Calculations with PBE, run in VASP 6.6.1, provide the density and volume per atom of the 15 crystals that contain boron listed below. The mean atomic mass given in the table is derived from the composition rather than from the calculations.

```
crystal   structure  mean atomic mass (u)  density (g/cm³)  volume per atom (Å³)
LiB7          P-6m2                 10.33              2.3                   7.3
Si3B4        P6/mmm                 18.21              2.8                  10.7
GaB2           Immm                 30.45              4.3                  11.7
HfSi2B4       P-62m                 39.70              5.6                  11.8
Hf3B5         Im-3m                 73.69             10.2                  12.0
Li3B         P6_3/m                  7.91              0.9                  13.9
ZnB2P        P4/nmm                 29.49              3.5                  14.1
Mg3B     Cu3Au type                 20.93              2.1                  16.5
GaB2As3      Cmc2_1                 52.68              5.3                  16.7
Ca2BF         P-3m1                 27.49              2.4                  19.0
SrB           P2_13                 49.22              3.5                  23.0
Al3BAs2       P-4m2                 40.27              2.8                  23.8
Pr2B         I4/mmm                 97.54              6.5                  24.7
BI           P4/nmm                 68.86              3.9                  29.2
GaBTe3         P4mm                 92.67              4.2                  36.3
```

A higher density is usually accompanied by a higher mean atomic mass in this table. Not every pair follows the trend. HfSi2B4, whose density is higher than that of BI (5.6 g/cm³ versus 3.9 g/cm³), has a mean atomic mass of 39.70 u, which is lower than the 68.86 u found for BI.

Although its atoms are heavier, BI is the less dense of the two because they take up more room, with a volume per atom of 29.2 Å³ against 11.8 Å³ for HfSi2B4. The same irregularity appears in the comparison of GaB2 with SrB, where GaB2 combines the higher density (4.3 g/cm³, against 3.5 g/cm³) with a mean atomic mass that is lower (30.45 u, against 49.22 u). The difference in density between SrB and GaB2 is explained by the space the atoms occupy. The volume per atom of SrB is 23.0 Å³ against 11.7 Å³, which more than offsets its heavier atoms. The density is highest for Hf3B5, with 10.2 g/cm³, and lowest for Li3B, with 0.9 g/cm³.